Listed below are 7 crystals that contain bismuth and their longitudinal speed of sound, linear thermal expansion coefficient at 300 K, density and entropy at 298 K, each computed in VASP with PBEsol.

```
crystal,longitudinal speed of sound (km/s),linear thermal expansion at 300 K (×10⁻⁶/K),density (g/cm³),entropy at 298 K (J/(K·mol of atoms))
Mg3Bi2 (P-3m1),3.21,18.62,5.918,41.9
LiCdBi (half-Heusler),2.98,16.07,6.932,43.7
NaBiSe2 (R-3m),3.31,20.84,6.133,43.2
TlBiTeSe (C2/m),2.83,20.00,8.297,53.0
Li9Bi2Sb (Immm),3.71,33.34,4.650,29.2
Ca3BiN (Pm-3m),5.03,13.14,4.997,31.8
La2BiSb (P4/mmm),3.59,10.56,7.351,45.2
```

Ordering the table by entropy at 298 K reproduces the ordering by density exactly. The densities range from 4.650 g/cm³ for Li9Bi2Sb to 8.297 g/cm³ for TlBiTeSe.